## Results for crystals that contain nickel: bulk modulus, mean nearest-neighbour distance and Young's modulus

Using r2SCAN in the unnamed plane-wave code, we calculate the bulk modulus, mean nearest-neighbour distance and Young's modulus for each of 6 crystals that contain nickel. The table shows the values.

```
crystal	structure	bulk modulus (GPa)	mean nearest-neighbour distance (Å)	Young's modulus (GPa)
Ni2BC	C2/m	232.4	1.7705	207
FeCoNi4Pt3	Cm	222.3	2.5431	245
Al2CoNi	Heusler	173.4	2.4769	279
Ti2InNi2P	R3m	146.5	2.3649	191
NiPtAs4	P2_1/c	136.2	2.4138	216
MnNiF6	R-3	40.2	1.8356	91
```

Crystals with a higher Young's modulus mostly have a larger mean nearest-neighbour distance as well. The tendency does not hold for Ni2BC and Ti2InNi2P. Although Ni2BC has the higher Young's modulus of the two, 207 GPa against 191 GPa, its mean nearest-neighbour distance of 1.7705 Å is smaller than the 2.3649 Å of Ti2InNi2P. The mean nearest-neighbour distance ranges from 1.7705 Å for Ni2BC to 2.5431 Å for FeCoNi4Pt3.